## Table of band gap, ionisation energy and electron affinity for films that contain lanthanum

Here we collect calculated band gap, ionisation energy and electron affinity for 10 films that contain lanthanum. The calculations used HSE06@PBE and were run in GPAW. Before these calculations, the structures were relaxed with a different method, r2SCAN.

<table>
<tr><th>crystal</th><th>crystal structure</th><th>film</th><th>band gap (eV)</th><th>ionisation energy (eV)</th><th>electron affinity (eV)</th></tr>
<tr><td>LaTaO4(010)</td><td>P2/c</td><td>5.7 Å</td><td>6.4</td><td>7.94</td><td>1.56</td></tr>
<tr><td>La2O3(0001)</td><td>P-3m1</td><td>12.1 Å</td><td>5.6</td><td>6.62</td><td>1.03</td></tr>
<tr><td>LaCO(010)</td><td>C2/m</td><td>7.9 Å</td><td>4.5</td><td>5.42</td><td>0.94</td></tr>
<tr><td>LaTaSiGeO8(100)</td><td>I-4m2</td><td>10.4 Å</td><td>4.4</td><td>8.03</td><td>3.60</td></tr>
<tr><td>LaLuO3(11-20)</td><td>P3m1</td><td>7.5 Å</td><td>4.3</td><td>5.47</td><td>1.14</td></tr>
<tr><td>CaLaAlO4(100)</td><td>I4mm</td><td>9.3 Å</td><td>4.2</td><td>5.56</td><td>1.40</td></tr>
<tr><td>La2SO2(11-20)</td><td>P-3m1</td><td>4.0 Å</td><td>3.9</td><td>5.28</td><td>1.36</td></tr>
<tr><td>NaLaTe2(10-10)</td><td>R-3m</td><td>5.3 Å</td><td>1.7</td><td>4.92</td><td>3.23</td></tr>
<tr><td>LaHS(100)</td><td>P4/nmm</td><td>16.3 Å</td><td>1.4</td><td>4.15</td><td>2.73</td></tr>
<tr><td>LaAsTe(010)</td><td>Pnma</td><td>8.3 Å</td><td>1.3</td><td>4.36</td><td>3.02</td></tr>
</table>

Looking at the band gap column, the largest value is 6.4 eV for LaTaO4(010) and the smallest is 1.3 eV for LaAsTe(010). The band gap and the ionisation energy tend to go together in this table: a larger band gap usually comes with a higher ionisation energy. The trend does not hold for La2O3(0001) and LaTaSiGeO8(100). The band gap is 5.6 eV for La2O3(0001) and 4.4 eV for LaTaSiGeO8(100), while the ionisation energy is 6.62 eV and 8.03 eV respectively, so the ionisation energy of La2O3(0001) is lower. LaCO(010) is a further exception. Its band gap is larger than that of CaLaAlO4(100) (4.5 eV against 4.2 eV), yet its ionisation energy is lower than that of CaLaAlO4(100) (5.42 eV against 5.56 eV). The 7 crystals that contain oxygen have a mean band gap of 4.8 eV, compared with 1.5 eV for the others.